### Ionisation energy, band gap and electron affinity across films that contain yttrium

The table below lists the ionisation energy, band gap and electron affinity of 8 films that contain yttrium, all calculated with LDA in GPAW 26.7.0. These calculations start from structures that had already been relaxed with PBE.

| crystal | crystal structure | film | ionisation energy (eV) | band gap (eV) | electron affinity (eV) |
|---|---|---|---|---|---|
| KYF4(11-20) | – | 8 Å, K at the surface | 8.0 | 6.31 | 1.66 |
| CsKY2F8(11-20) | – | 8 Å, Cs at the surface | 7.7 | 6.30 | 1.39 |
| YNbO4(001) | P2/c | 8.0 Å | 7.5 | 3.29 | 4.20 |
| YSc2AlN4(110) | – | 10 Å, Al at the surface | 5.0 | 0.33 | 4.64 |
| YSc2InN4(110) | – | 10 Å, In at the surface | 4.6 | 0.37 | 4.27 |
| YTeF(100) | P4/nmm | 10.1 Å | 4.6 | 0.94 | 3.70 |
| Y2Te2O(11-20) | P-6m2 | 8.0 Å | 4.5 | 0.82 | 3.68 |
| YScInN3(110) | – | 10 Å, Y at the surface | 4.1 | 0.69 | 3.39 |

- Looking at the band gap, the values span from 0.33 eV for YSc2AlN4(110) to 6.31 eV for KYF4(11-20).
- On the whole, the band gap runs against the electron affinity: where the electron affinity is larger, the band gap tends to be smaller.
- One exception to this is YNbO4(001), which has a larger electron affinity than YScInN3(110) (4.20 eV against 3.39 eV), yet its band gap of 3.29 eV is larger than the 0.69 eV of YScInN3(110).
- The 3 crystals that contain fluorine have a mean band gap of 4.52 eV, while the others average 1.10 eV.
- YNbO4(001) and YSc2InN4(110) match closely in electron affinity (4.20 eV versus 4.27 eV) but are well apart in band gap, where YNbO4(001) has 3.29 eV and YSc2InN4(110) has 0.37 eV.